We ran PBEsol calculations in Quantum ESPRESSO for 8 crystals of space group R3m, and the table gives their density, volume per atom and maximum atomic spin moment.

| crystal | density (g/cm³) | volume per atom (Å³) | max. spin moment of an atom (μB) |
|---|---|---|---|
| MnCdSeS | 5.9 | 19.44 | 4.210 |
| LiMn2NiSb2 | 6.7 | 17.32 | 3.769 |
| Mn2NiCuSb2 | 7.7 | 17.16 | 3.760 |
| Mn2CoNiSb2 | 8.2 | 15.98 | 3.316 |
| MnHgSeS | 7.6 | 20.13 | 2.463 |
| Li2Mn3CoO8 | 4.6 | 9.42 | 2.376 |
| Co2Ni2Pt | 12.3 | 11.62 | 1.844 |
| Co2NiAg | 9.8 | 12.09 | 1.803 |

The largest maximum atomic spin moment in the table belongs to MnCdSeS, at 4.210 μB. At the other end is Co2NiAg, with 1.803 μB. The maximum atomic spin moment and the volume per atom tend to rise together: a larger maximum atomic spin moment usually comes with a larger volume per atom. The tendency does not hold for LiMn2NiSb2 and MnHgSeS. The maximum atomic spin moment of LiMn2NiSb2 is larger, at 3.769 μB against 2.463 μB, but its volume per atom is smaller: 17.32 Å³ against 20.13 Å³. A mean maximum atomic spin moment of 2.335 μB holds for the 4 crystals that contain cobalt, compared with 3.550 μB for the others.